Results: mean nearest-neighbour distance and surface energy of films that contain ruthenium

The table below lists the mean nearest-neighbour distance and surface energy of 16 films that contain ruthenium, as calculated with MACE-MPA-0 in MACE 0.3.16.

```
crystal           crystal structure    film  mean nearest-neighbour distance (Å)  surface energy (J/m²)
PtRu2(001)                     Immm  16.5 Å                               2.6666                  3.146
NiRu3(110)                   Cmc2_1   9.0 Å                               2.5507                  2.938
IrRu(110)                    P4/mmm   9.6 Å                               2.6286                  2.882
Ta2RuW(110)                  P4/mmm   6.7 Å                               2.7170                  2.673
Al6Co2RhRu3(100)               P2/m  18.6 Å                               2.5264                  2.355
Pt3Ru2(10-11)                  R-3m   9.4 Å                               2.6549                  2.306
TiAlRu2(110)                Heusler   4.3 Å                               2.4639                  2.286
TaAlRu2(110)                 P4/mmm   8.8 Å                               2.6475                  2.252
Al3CoRhRu(010)                 Amm2  10.3 Å                               2.5234                  2.205
Sc3RuC4(100)                   Immm   6.6 Å                               1.8352                  1.633
BaRu2P2(101)                 I4/mmm   3.8 Å                               2.4957                  1.228
PdRuSi4(11-20)                 R-3m   4.0 Å                               2.4104                  1.123
NiRuGe2(001)                   P2_1   4.7 Å                               2.4474                  1.023
RuSbS(001)                   P2_1/c  11.5 Å                               2.4001                  0.960
LiGa2Ru(110)                Heusler   6.4 Å                               2.5684                  0.932
RuBiO3(11-20)                   R3c   8.7 Å                               2.0691                  0.839
```

Of the crystals listed, Ta2RuW(110) has the largest mean nearest-neighbour distance, 2.7170 Å, and Sc3RuC4(100) has the smallest mean nearest-neighbour distance, 1.8352 Å. A broad positive relation between mean nearest-neighbour distance and surface energy is observed: a larger mean nearest-neighbour distance mostly goes with a higher surface energy. Compare LiGa2Ru(110) and TiAlRu2(110): the mean nearest-neighbour distance is larger for LiGa2Ru(110) (2.5684 Å against 2.4639 Å), whereas the surface energy of LiGa2Ru(110) is lower (0.932 J/m² against 2.286 J/m²). This does not follow the tendency.